A table of bulk modulus, shear modulus and mean nearest-neighbour distance for crystals of space group Fmm2

Below are 8 crystals of space group Fmm2 with their bulk modulus, shear modulus and mean nearest-neighbour distance, calculated with PET-OMat-S using UPET.

```
crystal,bulk modulus (GPa),shear modulus (GPa),mean nearest-neighbour distance (Å)
W5Si9Sn,202.58,143,2.6083
Co3Ni2CuRh2,179.94,80,2.5299
Si3C,118.99,55,1.9462
Al2Ga2P3N,92.66,55,2.1284
Ga3InAs2N2,85.78,42,2.1740
Si3Ge,73.69,37,2.3774
Zn4Cd4TeSeS6,54.98,22,2.4605
Li2La2GaIn11,43.76,19,3.1875
```

The shear modulus mostly goes up with the bulk modulus. The range of shear modulus runs from 19 GPa for Li2La2GaIn11 up to 143 GPa for W5Si9Sn.